# Formation energy, density of states near the Fermi level and degree of spin polarisation near the Fermi level across crystals that contain niobium

We now look at 7 crystals that contain niobium. Their formation energy, density of states near the Fermi level and degree of spin polarisation near the Fermi level, as given below, come from PBE calculations carried out in GPAW.

| crystal | formation energy (eV/atom) | DOS within 0.2 eV of the Fermi level (states/eV per atom) | degree of spin polarisation (%) |
|---|---|---|---|
| NbMn2Al (Heusler) | -0.280 | 0.8 | 97 |
| NbFePb2O6 (Amm2) | -1.688 | 0.2 | 61 |
| NbFeSn2O6 (P4/mmm) | -1.586 | 0.3 | 45 |
| NbMnSi (P-62m) | -0.575 | 0.7 | 38 |
| ZrNbFe4 (F-43m) | -0.210 | 1.1 | 31 |
| HfNbFe4 (F-43m) | -0.239 | 1.1 | 29 |
| Nb3Mn3Al2 (R3m) | -0.135 | 0.9 | 10 |

There is a general tendency for the formation energy to be higher in crystals whose density of states near the Fermi level is higher. Compare HfNbFe4 with Nb3Mn3Al2. Although the density of states near the Fermi level of HfNbFe4 (1.1 states/eV per atom) is higher than that of Nb3Mn3Al2 (0.9 states/eV per atom), the formation energy of HfNbFe4 (-0.239 eV/atom) is lower than that of Nb3Mn3Al2 (-0.135 eV/atom).